Below you will find 8 crystals that contain silicon, each with its Young's modulus, bulk modulus and Poisson's ratio as calculated in UPET with PET-MAD-S 1.6.

```
crystal,structure,Young's modulus (GPa),bulk modulus (GPa),Poisson's ratio
SiGe5N8,I-4,298.98,219.7,0.273
ZrSiO,P4/nmm,283.38,166.3,0.216
PdPtSiGe,P2_1/m,157.85,140.0,0.312
ZnSiN2,P2_1/c,236.92,182.4,0.284
PdPtSiGe,Pmc2_1,155.43,148.5,0.326
Si3Ge2PbC2,Cmm2,124.66,93.2,0.277
PtIrSi2,Pmn2_1,256.87,180.4,0.262
SiSn,CsCl type,15.15,60.5,0.458
```

There is a tendency for a higher Poisson's ratio to go with a lower Young's modulus. It is a tendency, not a strict rule. Compare PdPtSiGe (P2_1/m) with Si3Ge2PbC2: the Poisson's ratio is 0.312 for PdPtSiGe (P2_1/m) and 0.277 for Si3Ge2PbC2, so PdPtSiGe (P2_1/m) has the higher Poisson's ratio. Even so, its Young's modulus of 157.85 GPa is higher than the 124.66 GPa of Si3Ge2PbC2. The Poisson's ratio is highest for SiSn (0.458) and lowest for ZrSiO (0.216).